For each of 15 crystals of space group F-43m, the table gives Fermi velocity, density of states near the Fermi level, density and band gap. The values come from calculations with PBEsol, carried out in ABINIT.

| crystal | mean Fermi velocity (×10⁵ m/s) | DOS within 0.2 eV of the Fermi level (states/eV per atom) | density (g/cm³) | band gap (eV) |
|---|---|---|---|---|
| TaNbW2 | 7.157 | 0.7 | 16.173 | 0.000 |
| TaNb2W | 6.144 | 1.0 | 13.464 | 0.000 |
| GaAgPtRu | 3.346 | 0.9 | 13.398 | 0.000 |
| Ti2TaW | 3.668 | 1.7 | 11.681 | 0.000 |
| AlCuWMo | 5.109 | 0.6 | 10.678 | 0.000 |
| InCuAgPd | 11.107 | 0.3 | 10.398 | 0.000 |
| CuAgPdSn | 10.341 | 0.3 | 10.355 | 0.000 |
| CuAgPdGe | 7.301 | 0.4 | 9.988 | 0.000 |
| TiAlCuPt | 2.665 | 0.4 | 9.822 | 0.000 |
| MgAgAuSn | 8.880 | 0.3 | 9.794 | 0.000 |
| TiNbRhMo | 3.386 | 0.5 | 9.193 | 0.000 |
| LiMgPtSn | 9.748 | 0.3 | 8.672 | 0.000 |
| TiAlNiCu | 3.171 | 0.5 | 6.416 | 0.000 |
| LiMgPdSn | 9.802 | 0.3 | 6.400 | 0.000 |
| LiMgAgSn | 8.841 | 0.2 | 5.824 | 0.000 |

Crystals with a higher density tend to have a higher density of states near the Fermi level. An exception is InCuAgPd: its density is higher than that of TiAlNiCu (10.398 g/cm³ against 6.416 g/cm³), but its density of states near the Fermi level is lower (0.3 states/eV per atom against 0.5 states/eV per atom). The comparison of CuAgPdSn with TiNbRhMo is also not in line with the tendency: CuAgPdSn has the higher density of the two (10.355 g/cm³ for CuAgPdSn, 9.193 g/cm³ for TiNbRhMo), and nevertheless its density of states near the Fermi level is lower (0.3 states/eV per atom for CuAgPdSn, 0.5 states/eV per atom for TiNbRhMo). The highest density in the table belongs to TaNbW2 (16.173 g/cm³), the lowest density to LiMgAgSn (5.824 g/cm³). Splitting the table into the 3 crystals that contain tantalum and the rest gives a mean density of 13.773 g/cm³ for the first group and 9.245 g/cm³ for the second.